**Change in volume per atom and maximum gap near the Fermi level of point defects in crystals that contain oxygen**

The table below lists the change in volume per atom and maximum gap near the Fermi level of 15 point defects in crystals that contain oxygen, all calculated with PBEsol in the unnamed plane-wave code.

| crystal | crystal structure | defect | change in volume (%) | max. gap near the Fermi level (eV) |
|---|---|---|---|---|
| LiNbO3 | R3c | 12.5% Te | 0.5 | 1.8 |
| AlBiO3 | R3c | 25% Sb | 0.4 | 2.7 |
| Hf3N2O3 | Cmcm | Nb-doped, cell of 32 atoms | -0.4 | 2.6 |
| LaAlO3 | R-3c | 12.5% Ru | 1.8 | 2.1 |
| CaHf2PbO6 | Imm2 | La-doped, cell of 40 atoms | 1.0 | 3.3 |
| KNbO3 | P4mm | S-doped, cell of 40 atoms | 3.1 | 0.9 |
| BaTiO3 | Amm2 | 12.5% Zr | 2.0 | 2.3 |
| Ta2O5 | Cmmm | Mo-doped, cell of 28 atoms | -0.2 | 1.6 |
| Ba3MoO6 | C2/m | P-doped, cell of 30 atoms | 4.2 | 0.7 |
| Li2PNO2 | Cmc2_1 | Si-doped, cell of 36 atoms | 1.5 | 5.5 |
| TaNO | P2_1/c | Zr-doped, cell of 24 atoms | 1.4 | 1.9 |
| ScAl2InO6 | R3 | Zn-doped, cell of 40 atoms | 1.9 | 3.3 |
| Ga3InCu4O8 | P2/m | Si-doped, cell of 32 atoms | -0.3 | 0.5 |
| ZnMoO4 | P2/c | Ga-doped, cell of 24 atoms | -1.1 | 2.2 |
| ZnAlGaO4 | Imma | In-doped, cell of 28 atoms | 3.9 | 2.5 |

The change in volume per atom spans a range from -1.1 % for Ga-doped ZnMoO4 up to 4.2 % for P-doped Ba3MoO6. The change in volume per atom and the maximum gap near the Fermi level do not appear to be related in any clear way for these crystals.